Listed here are 6 films that contain germanium with their ionisation energy, band gap and electron affinity, calculated at the HSE06@PBE level using GPAW. The crystal structures were relaxed beforehand with a different method, PBE.

```
crystal,crystal structure,film,ionisation energy (eV),band gap (eV),electron affinity (eV)
Si5Ge(11-20),P3m1,"5.9 Å, H-capped",5.239,2.167,3.1
GeSn2Te2Se(11-20),P3m1,6.5 Å,4.901,0.900,4.0
CaMgGe(110),half-Heusler,19.2 Å,3.903,1.144,2.8
Ge2N2O(110),Imm2,11.8 Å,7.720,2.915,4.8
MgGeN2(11-20),P3m1,6.5 Å,5.994,2.148,3.8
SrMoGeO6(11-20),P312,10.3 Å,8.420,4.129,4.3
```

Of the crystals in the table, Ge2N2O(110) has the largest electron affinity (4.8 eV) and CaMgGe(110) the smallest (2.8 eV). A larger electron affinity usually goes together with a higher ionisation energy in this table. GeSn2Te2Se(11-20) does not fit this tendency: its electron affinity is larger than that of Si5Ge(11-20) (4.0 eV against 3.1 eV), yet its ionisation energy is lower (4.901 eV against 5.239 eV).